For 10 crystals that contain oxygen, the band gap, density and volume per atom listed here come from calculations with PBEsol, carried out in VASP 6.6.1.

| crystal | band gap (eV) | density (g/cm³) | volume per atom (Å³) |
|---|---|---|---|
| Ba2LuCu3O7 (Pmmm) | 0.0 | 7.486 | 12.836 |
| KLaHfBiO6 (F-43m) | 0.0 | 7.422 | 14.800 |
| LaInO3 (cubic perovskite) | 1.9 | 7.144 | 14.026 |
| NaScHf2O6 (Pmm2) | 3.0 | 6.461 | 13.387 |
| LiTaO3 (P4mm) | 2.1 | 6.356 | 12.326 |
| LaYTi2O6 (Fm-3m) | 0.0 | 5.984 | 11.642 |
| Y2CO (R-3m) | 0.0 | 5.742 | 14.880 |
| MgZn2SnO4 (P1) | 1.1 | 5.354 | 13.095 |
| FeSeO4 (Cmcm) | 0.0 | 5.119 | 10.749 |
| Li5PO (F-43m) | 0.7 | 1.351 | 14.336 |

Knowing the density of a crystal here says little about its volume per atom, as the two do not follow each other in any clear way. A handy rule links these quantities: density equals mean atomic mass over volume per atom. Taking the mass in u and the volume in Å³, a factor of 1.6605 converts the result to g/cm³. Band gaps calculated with PBEsol are usually smaller than the measured ones. Calculations like these do not establish that every crystal listed can be made, and some exist only as theoretical proposals.